Using GPAW 26.7.0 with PBE, we computed electron affinity and band gap for 11 films that contain magnesium. The values follow. Relaxation of the structures was done earlier with PBEsol.

```
crystal           crystal structure    film  electron affinity (eV)  band gap (eV)
K2MgH2F2(001)                I4/mmm  19.9 Å                    0.77            3.5
MgO(110)                  rock salt  13.4 Å                    2.45            2.2
MgZn2Te3(11-20)                P3m1   8.7 Å                    3.30            2.1
Mg4TeSeS2(11-20)               P3m1  10.5 Å                    3.36            2.3
MgZnO2(100)                  Pmn2_1   9.8 Å                    3.56            2.2
MgZn3O4(11-20)                 P3m1   4.9 Å                    3.94            1.9
Mg2ZnO3(10-10)                P-3m1   5.2 Å                    4.36            1.3
MgCdSe2(110)                 Pmn2_1   7.6 Å                    4.41            1.1
MgHg2SeS2(11-20)               P3m1   8.4 Å                    4.46            1.3
Mg2SnO4(100)                   Pbam   7.8 Å                    4.71            1.8
Mg2Pt3O8(0001)                 R-3m  14.5 Å                    5.53            1.4
```

- A larger band gap mostly goes with a smaller electron affinity.
- An exception: Mg2Pt3O8(0001) has the larger band gap (1.4 eV against 1.1 eV for MgCdSe2(110)) but a larger electron affinity (5.53 eV against 4.41 eV).
- The band gap spans from 1.1 eV for MgCdSe2(110) to 3.5 eV for K2MgH2F2(001).